Calculated formation energy and density of crystals that contain barium

The table below lists the formation energy and density of 13 crystals that contain barium, calculated with LDA in ABINIT.

\begin{tabular}{lrr}
\hline
crystal & formation energy (eV/atom) & density (g/cm³) \\
\hline
BaSrTiSnO6 (Pmm2) & -3.04 & 6.404 \\
BaSrCu4O4 (I-4m2) & -1.54 & 6.141 \\
BaSrAl8 (Cmmm) & -0.26 & 3.373 \\
Ba2ZrTiO6 (Fm-3m) & -3.59 & 6.421 \\
BaCu2O2 (I4\_1/amd) & -1.52 & 6.334 \\
Ba2ZrTiO6 (P4mm) & -3.57 & 6.370 \\
BaSrZrTiO6 (Pmm2) & -3.58 & 5.872 \\
BaHf2PbO6 (I4mm) & -3.35 & 9.650 \\
BaTi2PbO6 (I4mm) & -3.08 & 7.340 \\
BaSrHf2O6 (P4/mmm) & -3.78 & 8.307 \\
Ba2SrHg3 (P-3m1) & -0.61 & 8.507 \\
BaSr2Hg3 (P-3m1) & -0.61 & 8.440 \\
Ba2WMoO8 (I-4) & -2.89 & 5.989 \\
\hline
\end{tabular}

The highest formation energy in the table belongs to BaSrAl8 (−0.26 eV/atom), the lowest to BaSrHf2O6 (−3.78 eV/atom). Knowing the formation energy of a crystal here tells you little about its density. Take the 10 crystals that contain oxygen. Their mean formation energy is −2.99 eV/atom, against −0.49 eV/atom for the others.